**Calculated distance to the site's neighbours and change in volume per atom for carbon-doped crystals**

The table below gives distance to the site's neighbours and change in volume per atom for 9 carbon-doped crystals, all calculated with SevenNet-0 using SevenNet 0.13.0.

```
crystal    crystal structure                     defect  mean distance to neighbours (Å)  change in volume (%)
Sc3AlInN5                 Cm  C-doped, cell of 30 atoms                             2.27                  1.13
Hf3Ti2N5                C2/m  C-doped, cell of 30 atoms                             2.19                  0.30
SiGe2Sn                P-4m2  C-doped, cell of 32 atoms                             2.11                 -3.81
BaIr2B2               I4/mmm  C-doped, cell of 25 atoms                             2.08                 -0.40
GaAs                wurtzite  C-doped, cell of 36 atoms                             2.08                 -3.08
Ga3As2P                I-4m2  C-doped, cell of 30 atoms                             2.07                 -3.99
ScAlN2                  P3m1  C-doped, cell of 36 atoms                             2.06                  1.03
NbH2                fluorite  C-doped, cell of 24 atoms                             1.96                  2.86
In2Si2O7                C2/m  C-doped, cell of 44 atoms                             1.90                  1.10
```

I see no clear relation between change in volume per atom and distance to the site's neighbours in this table. Distance to the site's neighbours ranges from 1.90 Å for C-doped In2Si2O7 up to 2.27 Å for C-doped Sc3AlInN5. Averaged over the 3 crystals that contain nitrogen, the distance to the site's neighbours is 2.17 Å, against 2.03 Å for the rest.